This table lists the heat capacity at 300 K, linear thermal expansion coefficient at 300 K and Grüneisen parameter of 13 crystals of space group Fm-3m. All values were calculated with PBEsol in VASP 6.6.1.

```
crystal	isobaric heat capacity at 300 K (J/(K·mol of atoms))	linear thermal expansion at 300 K (×10⁻⁶/K)	Grüneisen parameter at 300 K
Ba2ZnWO6	20.8	10.78	1.80
Sr2RuH6	12.8	15.31	1.38
Ba2TaAlO6	20.0	8.28	1.67
NbW3	23.9	4.50	1.59
TaW3	24.1	4.51	1.63
Ba2ZnTeO6	21.2	12.82	1.97
VW3	23.6	4.68	1.60
Cs2InAgBr6	25.6	25.96	1.79
LaYSn6	25.8	17.90	2.15
Ba2RuH6	13.1	15.13	1.33
LiScAl6	23.0	14.83	1.57
BaSr3	26.2	23.75	1.04
Mg2FeH6	12.0	17.71	1.65
```

In this table, knowing the Grüneisen parameter of a crystal tells you little about its heat capacity at 300 K. The two are not clearly linked. Take Ba2TaAlO6 and Mg2FeH6. By Grüneisen parameter they are almost twins, at 1.67 and 1.65. By heat capacity at 300 K they differ clearly, at 20.0 J/(K·mol of atoms) and 12.0 J/(K·mol of atoms).

Here is a series: VW3 1.60, NbW3 1.59, TaW3 1.63. Going down the group, the Grüneisen parameter goes up at some steps and down at others. For LaYSn6 the Grüneisen parameter is 2.15. No crystal in the table goes above that. For BaSr3 it is 1.04, and none goes below.